We calculated the density, formation energy and net spin moment per atom of 12 crystals that contain titanium with PBEsol, using VASP 6.6.1. The results are given in the table.

```json
[
  {"crystal": "Rb3TiF6 (I4/mmm)", "density (g/cm³)": 3.478, "formation energy (eV/atom)": -2.9677, "net moment per atom (μB)": 0.099},
  {"crystal": "Li3TiAl2O6 (C2/m)", "density (g/cm³)": 3.561, "formation energy (eV/atom)": -2.7239, "net moment per atom (μB)": 0.083},
  {"crystal": "ZrHfTiVO8 (Pm)", "density (g/cm³)": 3.777, "formation energy (eV/atom)": -3.0618, "net moment per atom (μB)": 0.083},
  {"crystal": "Ca3TiCoO6 (R-3c)", "density (g/cm³)": 4.177, "formation energy (eV/atom)": -2.6893, "net moment per atom (μB)": 0.273},
  {"crystal": "Ti2MnO4 (spinel)", "density (g/cm³)": 4.701, "formation energy (eV/atom)": -2.5638, "net moment per atom (μB)": 0.527},
  {"crystal": "Ti2FeO4 (spinel)", "density (g/cm³)": 4.826, "formation energy (eV/atom)": -2.4402, "net moment per atom (μB)": 0.375},
  {"crystal": "Ti2MnNi3O8 (R-3m)", "density (g/cm³)": 5.224, "formation energy (eV/atom)": -1.8181, "net moment per atom (μB)": 0.760},
  {"crystal": "TiCrCN (P4/mmm)", "density (g/cm³)": 5.868, "formation energy (eV/atom)": -0.8494, "net moment per atom (μB)": 0.327},
  {"crystal": "Ti5In2CoN2 (I4/mmm)", "density (g/cm³)": 6.722, "formation energy (eV/atom)": -0.8656, "net moment per atom (μB)": 0.109},
  {"crystal": "TiCo3C (Pm-3m)", "density (g/cm³)": 7.681, "formation energy (eV/atom)": -0.2379, "net moment per atom (μB)": 0.121},
  {"crystal": "TiCoNiRu (F-43m)", "density (g/cm³)": 8.890, "formation energy (eV/atom)": -0.1595, "net moment per atom (μB)": 0.659},
  {"crystal": "TiTa2Cr2C5 (I4/mmm)", "density (g/cm³)": 9.588, "formation energy (eV/atom)": -0.3453, "net moment per atom (μB)": 0.335}
]
```

In general, a higher formation energy goes with a higher density, with some exceptions. For Rb3TiF6 and ZrHfTiVO8 the order is not as expected. Rb3TiF6 has a higher formation energy (-2.9677 eV/atom against -3.0618 eV/atom) and a lower density (3.478 g/cm³ against 3.777 g/cm³). Averaged over the 3 crystals that contain carbon, the formation energy is -0.4775 eV/atom. The other crystals average -2.1433 eV/atom.